**Mean nearest-neighbour distance, density and band gap in a set of crystals of space group I-4m2**

The table below lists the mean nearest-neighbour distance, density and band gap of 10 crystals of space group I-4m2, as calculated with AM05 in SIESTA.

```
crystal     mean nearest-neighbour distance (Å)  density (g/cm³)  band gap (eV)
CuAg2Sn                                   2.847             9.83          0.000
Hf2Ti2CN                                  2.149             9.31          0.000
ZnHg4Te5                                  2.811             7.22          0.000
Ti4CN                                     2.060             4.74          0.000
SnSb2Te2S2                                2.841             5.81          0.000
ZrHfS4                                    2.510             4.79          0.178
Al2Ga3Sb5                                 2.669             4.94          0.463
Si5Ge                                     2.374             2.84          0.514
Al2In3P5                                  2.473             3.87          1.302
AlGa2P3                                   2.374             3.48          1.605
```

As a rule, those crystals whose density is higher have a band gap that is smaller. Not every pair follows the trend. Al2Ga3Sb5, whose density is higher than that of Ti4CN (4.94 g/cm³ versus 4.74 g/cm³), has a band gap of 0.463 eV, which is larger than the 0.000 eV found for Ti4CN. Splitting the table into the 3 crystals that contain aluminium and the remainder gives mean band gaps of 1.123 eV and 0.099 eV, respectively.